### Table of effective electron mass, band gap and mean nearest-neighbour distance for crystals that contain oxygen

The table lists 9 crystals that contain oxygen with their effective electron mass, band gap and mean nearest-neighbour distance. All values were calculated with PBEsol in VASP.

```
crystal,electron mass (mₑ),band gap (eV),mean nearest-neighbour distance (Å)
AlNO4 (P6_3mc),0.7,4.563,1.40
Na2SiSnCO7 (P2_1/m),0.6,3.235,1.66
HfZn2SiO6 (P2_1/c),0.3,3.295,1.87
Mg4GeSnO8 (P3m1),0.4,2.632,1.91
ScTaO4 (Pnc2),1.3,3.571,1.95
LuTaO4 (Pnc2),1.3,3.609,1.96
Zr2HfSiO8 (P-4m2),0.4,1.755,1.98
In2GeSnO6 (R3),0.5,1.340,2.00
TlSn2SbO6 (Amm2),0.4,0.866,2.10
```

A larger band gap tends to go with a smaller mean nearest-neighbour distance. The rule does not hold for every pair. LuTaO4 and Na2SiSnCO7 go against this tendency. LuTaO4 has the larger band gap of the two (3.609 eV against 3.235 eV). Yet its mean nearest-neighbour distance is larger (1.96 Å against 1.66 Å). The largest mean nearest-neighbour distance in the table belongs to TlSn2SbO6, at 2.10 Å. The smallest belongs to AlNO4, at 1.40 Å.